Comparison of crystals of space group P3m1 by transverse speed of sound and maximum zone-centre phonon frequency without LO shift

For 10 crystals of space group P3m1, the transverse speed of sound and maximum zone-centre phonon frequency without LO shift given below were calculated with SevenNet-0 in SevenNet 0.13.0.

```
crystal     transverse speed of sound (km/s)  max. phonon at Γ, no LO shift (cm⁻¹)
In2NiAuPd2                               1.0                                154.06
YAlO3                                    2.9                                777.28
AlGa3In2N6                               3.5                                707.70
CoNiPd                                   2.5                                270.59
Al3CuAg                                  1.3                                289.84
CoNiCu                                   2.4                                224.77
Y3Al2InN6                                2.8                                695.25
Mg3TeS2                                  2.5                                345.57
Li6Ga5Cd                                 1.0                                286.45
HfCdN2                                   2.2                                577.58
```

Averaged over the 3 crystals that contain nitrogen, the transverse speed of sound is 2.8 km/s, against 1.9 km/s for the rest. Crystals with a higher transverse speed of sound tend to have a higher maximum zone-centre phonon frequency without LO shift as well. CoNiPd is an exception: its transverse speed of sound is higher than that of HfCdN2 (2.5 km/s against 2.2 km/s), yet its maximum zone-centre phonon frequency without LO shift is lower (270.59 cm⁻¹ against 577.58 cm⁻¹).